Every value in the table below is a calculated one: UPET was used with PET-MAD-S 1.6+D3(BJ) to obtain the layer spacing and mean nearest-neighbour distance of 14 sheets that contain sulfur.

| crystal | form | layer spacing (Å) | mean nearest-neighbour distance (Å) |
|---|---|---|---|
| Sb2Te2S | 3 layers | 9.92 | 2.894 |
| BiSb3Te3S3 | 2 layers | 9.98 | 2.657 |
| HfSeS | 4 layers | 6.01 | 2.583 |
| Hf3Se2S4 | 2 layers | 6.01 | 2.563 |
| TiSn2S6 | 2 layers | 5.86 | 2.498 |
| GeSeS | 2 layers | 6.00 | 2.467 |
| ZrHfTiS6 | 2 layers | 5.77 | 2.463 |
| MoSeS | 4 layers | 6.34 | 2.447 |
| TiMo3Se2S6 | 2 layers | 6.22 | 2.424 |
| WS2 | 4 layers | 6.14 | 2.408 |
| PtS2 | parallel, S over S | 6.06 | 2.389 |
| Re3S4Cl | 2 layers | 7.90 | 2.376 |
| SiSeS | 2 layers | 5.93 | 2.369 |
| Cd2SbPS6 | 2 layers | 6.61 | 2.291 |

The layer spacing ranges from 5.77 Å for ZrHfTiS6 up to 9.98 Å for BiSb3Te3S3. In this table the mean nearest-neighbour distance and the layer spacing show no clear relation to each other. Taking the mean layer spacing of the 3 crystals that contain antimony gives 8.84 Å, and the same mean for all the others gives 6.20 Å. PtS2 and Re3S4Cl have nearly the same mean nearest-neighbour distance, 2.389 Å and 2.376 Å, but clearly different values of layer spacing: 6.06 Å and 7.90 Å.